## Distance to the site's neighbours and change in volume per atom in point defects in crystals that contain carbon, calculated values

Values of distance to the site's neighbours and change in volume per atom for 13 point defects in crystals that contain carbon. They were calculated in the unnamed plane-wave code with PBEsol.

| crystal | crystal structure | defect | mean distance to neighbours (Å) | change in volume (%) |
|---|---|---|---|---|
| Sc4C3 | I-43d | Ge-doped, cell of 28 atoms | 2.489 | 5.08 |
| Al6C3N2 | R-3m | Sn-doped, cell of 44 atoms | 2.118 | 1.44 |
| RbCOF3 | P2_1/c | Cs-doped, cell of 48 atoms | 3.275 | 1.94 |
| Ti5Al2C3 | R-3m | Sn-doped, cell of 40 atoms | 2.977 | 0.56 |
| Zr3Al4C6 | R-3m | 4.17% P | 2.469 | 1.72 |
| TiSiC2 | R3m | Sb-doped, cell of 28 atoms | 2.123 | 3.04 |
| Mg2C | antifluorite | Ge-doped, cell of 48 atoms | 2.176 | -0.44 |
| Hf8C5 | R-3m | 12.5% Ta | 2.159 | -1.78 |
| TaC | rock salt | Al-doped, cell of 32 atoms | 2.168 | -0.71 |
| SiC | wurtzite | 6.25% Au | 2.127 | 2.61 |
| Zr3C2 | R-3c | 25% N | 2.289 | -1.65 |
| Ti2GaC | P6_3/mmc | B-doped, cell of 32 atoms | 2.141 | 0.90 |
| Sc2C | CdI2 type | 25% Ge | 2.554 | 9.80 |

Distance to the site's neighbours ranges from 2.118 Å for Sn-doped Al6C3N2 to 3.275 Å for Cs-doped RbCOF3. The change in volume per atom does not follow the distance to the site's neighbours in any clear way in these data. Sb-doped TiSiC2 and Hf8C5 with 12.5% Ta have nearly the same distance to the site's neighbours, 2.123 Å and 2.159 Å. Their change in volume per atom differs clearly: 3.04 % for Sb-doped TiSiC2, -1.78 % for Hf8C5 with 12.5% Ta.